## Calculated degree of spin polarisation near the Fermi level and formation energy of crystals that contain iron

The following table gives calculated degree of spin polarisation near the Fermi level and formation energy for 14 crystals that contain iron. The calculations used PBE as implemented in GPAW. Calculations of this kind do not establish whether all of these crystals can be synthesized, and some of them exist only as theoretical structures.

```
crystal    structure  degree of spin polarisation (%)  formation energy (eV/atom)
Fe2O3           R-3c                            97.15                       -1.14
MnFeGe2         P2_1                            64.53                       -0.10
Fe2Co7Ni        P3m1                            59.00                        0.04
MnAlFeSb        P2_1                            56.20                       -0.01
Fe5CoNi4        C2/m                            52.07                       -0.05
RbScFeN2       P-4m2                            49.79                       -0.46
KFeSeS            Cc                            48.00                       -0.71
Fe4As          P-43m                            37.76                        0.75
FeAs       NiAs type                            36.12                       -0.11
Fe7Co           C2/m                            32.22                       -0.01
FeCuPt2O4       C2/m                            18.50                       -0.65
FeMoSbP           Pm                            17.93                       -0.16
ScNbFe4        F-43m                            11.64                       -0.22
Cr3FeSi4          R3                             8.12                       -0.33
```

Knowing the formation energy of one of these crystals gives little indication of its degree of spin polarisation near the Fermi level. Fe2O3 shows the highest degree of spin polarisation near the Fermi level in the table (97.15 %), while Cr3FeSi4 shows the lowest degree of spin polarisation near the Fermi level (8.12 %).